Crystals of three elements compared by minimum optical phonon frequency and elastic constant C13

Here we collect calculated minimum optical phonon frequency and elastic constant C13 for 10 crystals of three elements. The calculations used PET-OMAD-S and were run in UPET.

```
crystal,structure,min. optical phonon at Γ (cm⁻¹),C13 (GPa)
Na2HCl,P4/mbm,-85.70,-1.5
BaInAs,P6_3/mmc,-52.58,21.2
Ga5Sb4As,R3m,31.67,26.9
HfSi4C5,P3m1,40.04,76.0
Ga2HgTe4,I-4,41.26,24.2
ZrWN,P4/nmm,55.28,108.3
KBrF4,I4/mcm,64.76,12.6
In6MoO12,R-3,65.55,116.0
Al4AuPd,R-3m,76.33,77.3
NbAl2W5,P-4m2,107.11,124.3
```

The elastic constant C13 and the minimum optical phonon frequency tend to go together in this table: a higher elastic constant C13 usually comes with a higher minimum optical phonon frequency. Ga5Sb4As and KBrF4 go against this trend. Ga5Sb4As has the higher elastic constant C13 of the two (26.9 GPa against 12.6 GPa), yet its minimum optical phonon frequency (31.67 cm⁻¹) is lower than that of KBrF4 (64.76 cm⁻¹). NbAl2W5 has the highest elastic constant C13 in the table (124.3 GPa), and Na2HCl the lowest (−1.5 GPa). Some entries in the phonon table are negative. Read these as imaginary frequencies, which tell us that the structure in its present form is not stable.